### Results for crystals that contain tin: volume per atom and density

This table lists the volume per atom and density of 11 crystals that contain tin, calculated with PET-OMat-S+D3(BJ) in UPET. Unlike the other columns, the mean atomic mass is simply worked out from each formula.

```
crystal     structure  volume per atom (Å³)  density (g/cm³)  mean atomic mass (u)
SnO2         P4_2/nmc                 11.66              7.2                  50.2
Ge5SnN8          R-3m                 10.58              6.7                  42.4
GeSn3O8          C2/m                 11.67              6.6                  46.4
SnSO            P2_13                 15.83              5.8                  55.6
Si3GeSn2C4         P1                 13.98              5.3                  44.2
MoSnS4          P-6m2                 19.60              4.8                  57.1
Sn4SeS7          P3m1                 23.06              4.7                  64.9
Si3SnC4         P-43m                 11.53              4.5                  31.4
SnF4             P2/c                 14.47              4.5                  38.9
Zr2Sn2SeS7       P3m1                 22.70              4.4                  60.3
SnCl4            P2/c                 27.33              3.2                  52.1
```

The volume per atom and the mean atomic mass mostly move together, so a larger volume per atom usually means a higher mean atomic mass. Not every pair fits. The volume per atom of SnF4 is larger than that of SnO2 (14.47 Å³ against 11.66 Å³), and still the mean atomic mass of SnF4 is lower (38.9 u against 50.2 u). The volume per atom ranges from 10.58 Å³ for Ge5SnN8 up to 27.33 Å³ for SnCl4. Although the volume per atom of GeSn3O8 (11.67 Å³) is close to that of Si3SnC4 (11.53 Å³), the mean atomic mass is quite different: 46.4 u for GeSn3O8 and 31.4 u for Si3SnC4.